### Outward shift of the neighbours and maximum shift of a host atom of tin vacancies

For 11 tin vacancies, the outward shift of the neighbours and maximum shift of a host atom given below were obtained from PBE calculations performed in VASP.

| crystal | crystal structure | defect | mean outward shift of neighbours (Å) | max. shift of a host atom (Å) |
|---|---|---|---|---|
| Mg6HgSn | P4/mmm | Sn vacancy, cell of 31 atoms | -0.02 | 0.04 |
| SnO2 | Cmmm | Sn vacancy (site 2 of 2), −2.4% biaxial strain in the (110) plane, cell of 23 atoms | 0.02 | 0.07 |
| HfSn3O8 | Pmmm | Sn vacancy (site 1 of 3), cell of 23 atoms | 0.12 | 0.13 |
| Si4SnC5 | R3m | Sn vacancy, cell of 39 atoms | -0.02 | 0.18 |
| MoSnO4 | Cmmm | Sn vacancy, cell of 23 atoms | 0.24 | 0.31 |
| Si4Ge7Sn3 | I-4m2 | Sn vacancy (site 2 of 2), cell of 27 atoms | -0.33 | 0.33 |
| Sn3Te2S | P-3m1 | Sn vacancy (next to 3 S and 3 Te), cell of 23 atoms | 0.15 | 0.36 |
| Si4Sn | Cm | Sn vacancy (site 1 of 2), cell of 29 atoms | -0.37 | 0.67 |
| Si2Sn | Imm2 | Sn vacancy, cell of 29 atoms | -0.39 | 0.68 |
| Si4Ge3Sn3 | R3m | Sn vacancy (next to 4 Ge), cell of 29 atoms | -0.61 | 0.69 |
| Si6SnPb | R3m | Sn vacancy, cell of 31 atoms | -0.47 | 1.33 |

For the majority of entries, a larger outward shift of the neighbours is accompanied by a smaller maximum shift of a host atom. The tendency does not hold for the Sn vacancy in MoSnO4 relative to the Sn vacancy in Mg6HgSn: with 0.24 Å against -0.02 Å, the Sn vacancy in MoSnO4 has the larger outward shift of the neighbours, but its maximum shift of a host atom of 0.31 Å is larger than that of the Sn vacancy in Mg6HgSn, 0.04 Å. The smallest maximum shift of a host atom in the table is that of the Sn vacancy in Mg6HgSn (0.04 Å), and the largest maximum shift of a host atom is that of the Sn vacancy in Si6SnPb (1.33 Å). The mean maximum shift of a host atom is 0.65 Å among the 6 crystals that contain silicon and 0.18 Å among the remainder.